## Mean nearest-neighbour distance and effective electron mass of crystals of 5 elements: Calculated Values

For 13 crystals of 5 elements, the mean nearest-neighbour distance and effective electron mass were calculated with r2SCAN+rVV10 using the unnamed plane-wave code, and the table gives the results.

| crystal | structure | mean nearest-neighbour distance (Å) | electron mass (mₑ) |
|---|---|---|---|
| ZrHfSiGeO8 | I-4 | 1.779 | 2.24 |
| K3NaTeSeO8 | P3m1 | 1.966 | 0.65 |
| KNaLi6Pb2O8 | P1 | 2.007 | 0.46 |
| MnCrAl2Cl4O4 | Fmm2 | 2.027 | 1.01 |
| ZrTiSnPbO6 | R3m | 2.029 | 1.84 |
| BaCaWPbO6 | I-4 | 2.110 | 0.88 |
| SrMgNb2Pb2O9 | P-3m1 | 2.125 | 0.72 |
| CsRbK2Nb4O12 | I4/mmm | 2.178 | 0.42 |
| SrCaHfSnO6 | Pmmm | 2.190 | 0.35 |
| SrHfSnPbO6 | Pmmm | 2.204 | 0.52 |
| ZnBe3Te2SeS | Cm | 2.275 | 0.32 |
| Mg2Zn3CdSe5S | P3m1 | 2.479 | 0.18 |
| Sn3Pb3Te2SeS3 | Cm | 2.880 | 0.17 |

The mean nearest-neighbour distance ranges from 1.779 Å for ZrHfSiGeO8 to 2.880 Å for Sn3Pb3Te2SeS3. Crystals with a larger effective electron mass mostly have a smaller mean nearest-neighbour distance. ZrTiSnPbO6 and K3NaTeSeO8 run against this tendency: ZrTiSnPbO6 has the larger effective electron mass (1.84 mₑ against 0.65 mₑ), yet its mean nearest-neighbour distance is larger, 2.029 Å against 1.966 Å.